### Crystals of the CsCl type: lattice parameter a, density and net spin moment per atom

Listed are 11 crystals of the CsCl type with their lattice parameter a, density and net spin moment per atom, as calculated with LDA in Quantum ESPRESSO 7.5. Mean atomic masses are taken from the formulas, not from the calculations.

```
crystal	a (Å)	mean atomic mass (u)	density (g/cm³)	net moment per atom (μB)
NiCu	2.7528	61.12	9.73	0.06
TiCu	2.9998	55.71	6.85	0.23
CoGe	2.8509	65.78	9.43	0.26
GaFe	2.8210	62.78	9.29	0.30
VFe	2.8074	53.39	8.01	0.35
MnAl	2.8804	40.96	5.69	0.88
MnFe	2.7416	55.39	8.93	1.46
FePd	2.9656	81.13	10.33	1.65
FePt	2.9802	125.46	15.74	1.66
FeNi	2.7704	57.27	8.94	1.69
MnNi	2.8280	56.82	8.34	2.09
```

In most cases, the density increases as the mean atomic mass does. One exception is TiCu compared with VFe: its mean atomic mass is higher (55.71 u against 53.39 u), but its density is lower (6.85 g/cm³ against 8.01 g/cm³).

TiCu is less dense than VFe because its volume per atom, 13.5 Å³, exceeds that of VFe, 11.1 Å³, by enough to offset its heavier atoms. Replacing one element by the next in its group raises the density each time: FeNi 8.94 g/cm³, FePd 10.33 g/cm³, FePt 15.74 g/cm³. Measured volumes are usually slightly larger than those from LDA, so the densities here are likely slightly too high.